We calculate the density and volume per atom of 14 crystals that contain fluorine. We use PBE and run the calculations in VASP. The table below shows the results. Mean atomic mass is a property of the formula. It is not an output of the calculations.

| crystal | density (g/cm³) | mean atomic mass (u) | volume per atom (Å³) |
|---|---|---|---|
| TaF (zinc blende) | 11.1 | 99.97 | 14.99 |
| HfBF (P-6m2) | 7.8 | 69.43 | 14.78 |
| LuTi3F (Pm-3m) | 6.6 | 67.51 | 17.08 |
| Sn2F (CdI2 type) | 6.5 | 85.47 | 21.67 |
| ZrInF3 (P4mm) | 5.1 | 52.61 | 17.10 |
| DyMgF (P4mm) | 4.8 | 68.60 | 23.75 |
| Y3Si2F (P6mm) | 3.3 | 56.98 | 28.58 |
| LiZnF3 (P-6m2) | 3.2 | 25.86 | 13.24 |
| Si3F (P4/mmm) | 3.0 | 25.81 | 14.10 |
| LiSnF4 (P4/mmm) | 2.7 | 33.61 | 20.60 |
| NaF (rock salt) | 2.7 | 20.99 | 12.94 |
| LiHF2 (C2/m) | 2.2 | 11.49 | 8.63 |
| C3F4 (Pbcn) | 1.8 | 16.00 | 14.63 |
| Li4C2F (P4/mmm) | 1.6 | 10.11 | 10.25 |

Y3Si2F has the largest volume per atom in the table, at 28.58 Å³. LiHF2 has the smallest, at 8.63 Å³. As a rule, a higher mean atomic mass comes with a larger volume per atom. The rule is a tendency, not a law. An exception is TaF against Y3Si2F. Its mean atomic mass is higher (99.97 u against 56.98 u), yet its volume per atom is smaller (14.99 Å³ against 28.58 Å³). PBE tends to overestimate volumes slightly. As a result, its densities are slightly too low.